The 12 point defects in crystals that contain barium in this table are compared by maximum atomic spin moment and change in volume per atom. The calculations used r2SCAN and were run in the unnamed code.

```
crystal    crystal structure                      defect  max. spin moment of an atom (μB)  change in volume (%)
Ba4Zr3O10             I4/mmm  Cs-doped, cell of 34 atoms                              0.36                 1.370
Ba2ZrRuO6             P4/mmm  Ca-doped, cell of 40 atoms                              1.17                -0.769
BaFeO3              P6_3/mmc   S-doped, cell of 30 atoms                              3.78                 4.237
BaSnP2O8                C2/m                    12.5% Si                              0.55                 0.717
BaS                rock salt                     12.5% N                              0.94                -3.356
BaZrO3                I4/mcm  La-doped, cell of 30 atoms                              0.22                 3.936
BaNiO2                  Cmcm                      25% Al                              0.51                 0.607
BaAl2O4               P6_322                      25% Pb                              0.22                 8.375
Ba3MoO6                 C2/m   P-doped, cell of 30 atoms                              0.51                 4.512
Ba2LaRuO6                P-1  Se-doped, cell of 40 atoms                              1.81                 3.649
Ba4Ta2O9              P6_3/m  Ti-doped, cell of 30 atoms                              0.21                -0.855
BaHfN2                P4/nmm  Ge-doped, cell of 32 atoms                              0.32                 4.424
```

Of the crystals listed, S-doped BaFeO3 has the largest maximum atomic spin moment, 3.78 μB, and Ti-doped Ba4Ta2O9 has the smallest, 0.21 μB. In this set of crystals, maximum atomic spin moment and change in volume per atom appear to be unrelated.